The table lists the gap between filled and empty levels, outward shift of the neighbours, defect formation energy and maximum shift of a host atom of 7 point defects in crystals that contain oxygen, calculated with PBE in the unnamed plane-wave code.

| crystal | crystal structure | defect | gap between filled and empty levels (eV) | mean outward shift of neighbours (Å) | defect formation energy (eV) | max. shift of a host atom (Å) |
|---|---|---|---|---|---|---|
| SnSiO4 | Cmmm | Sn-on-Si antisite, cell of 24 atoms | 2.027 | 0.2 | 3.17 | 0.22 |
| NaLiAg2O2 | C2/c | Li vacancy, cell of 23 atoms | 0.000 | 0.3 | 3.55 | 0.40 |
| SiO2 | Pna2_1 | O vacancy (site 1 of 2), cell of 23 atoms | 5.460 | -0.3 | 0.81 | 0.68 |
| Ag2O3 | Fdd2 | O vacancy (2-fold site), cell of 29 atoms | 0.306 | -0.1 | 0.28 | 0.16 |
| Na2O | antifluorite | O vacancy, cell of 47 atoms | 1.042 | 0.1 | 4.63 | 0.13 |
| ScTaO4 | C2/c | Ta vacancy, cell of 23 atoms | 0.000 | 0.3 | 16.47 | 0.36 |
| LiTaO3 | R3c | Ta vacancy, cell of 39 atoms | 0.000 | 0.3 | 17.78 | 0.86 |

The data show a general trend of gap between filled and empty levels falling with increasing outward shift of the neighbours. For the Sn-on-Si antisite in SnSiO4 and the O vacancy in Ag2O3 the trend does not hold: the Sn-on-Si antisite in SnSiO4 has the larger outward shift of the neighbours (0.2 Å, -0.1 Å for the O vacancy in Ag2O3), and its gap between filled and empty levels of 2.027 eV is larger than the 0.306 eV of the O vacancy in Ag2O3. The defect energies refer to neutral defects, with atoms exchanged with the pure elements.